The table below lists volume per atom and density for 15 crystals with the diamond structure. All values are calculated, using LDA in VASP.

```
crystal  volume per atom (Å³)  density (g/cm³)
Sb                      39.86             5.07
Ta                      26.12            11.50
Se                      29.39             4.46
Lu                      42.31             6.87
Na                      47.69             0.80
S                       22.37             2.38
As                      26.68             4.66
Y                       35.86             4.12
Rh                      19.60             8.72
Nb                      23.87             6.46
Al                      26.32             1.70
Ba                      51.05             4.47
P                       19.01             2.71
Be                      14.07             1.06
Re                      21.34            14.49
```

In this set, density and volume per atom look unrelated. Mean atomic mass divided by volume per atom gives the density. In u and Å³, the factor 1.6605 converts it to g/cm³. The largest volume per atom in the table belongs to Ba (51.05 Å³). The smallest belongs to Be (14.07 Å³).